The density, volume per atom and estimated Vickers hardness of the 16 crystals that contain gallium in the following table are calculated values, obtained with MACE-MPA-0+D3(BJ) as implemented in MACE. Some of the crystals considered here exist only on paper, and calculations of this kind cannot tell whether all of them can be made.

```
crystal             density (g/cm³)  volume per atom (Å³)  estimated Vickers hardness (GPa)
AlGa2In3N6 (P1)                 6.3                13.160                              10.3
GaAlP2 (Pmn2_1)                 3.2                20.332                               6.3
Al2GaInP4 (P-4m2)               3.5                21.550                               6.1
Al3Ga2InAs2P4 (P1)              3.9                21.871                               6.0
Al2Ga5InSb2P6 (Pm)              4.3                22.607                               4.3
Al4Ga2SbAs3P2 (P1)              4.0                22.647                               5.5
AlGa5SbAs5 (P2)                 5.1                23.682                               4.9
AlGa5Sb2As4 (P1)                5.2                24.592                               4.6
Ga4Sb2AsP (Pm)                  5.2                24.918                               5.1
GaIn3AsP3 (Pm)                  4.8                25.142                               4.3
Al2GaIn5Sb2P6 (Pm)              4.6                25.431                               3.3
AlGaIn3As5 (R3m)                5.2                26.247                               3.5
GaIn3As4 (Amm2)                 5.4                27.317                               3.3
AlGa5Sb6 (C222)                 5.3                28.730                               3.9
GaAlSb2 (Cm)                    4.9                28.751                               3.9
AlGa3In2Sb5As (Cm)              5.4                29.570                               3.6
```

The estimated Vickers hardness and the volume per atom tend to move in opposite directions: where the estimated Vickers hardness is higher, the volume per atom is mostly smaller. The tendency does not hold for every pair. GaAlSb2 has the higher estimated Vickers hardness (3.9 GPa against 3.3 GPa for Al2GaIn5Sb2P6), yet its volume per atom of 28.751 Å³ is larger than that of Al2GaIn5Sb2P6, at 25.431 Å³.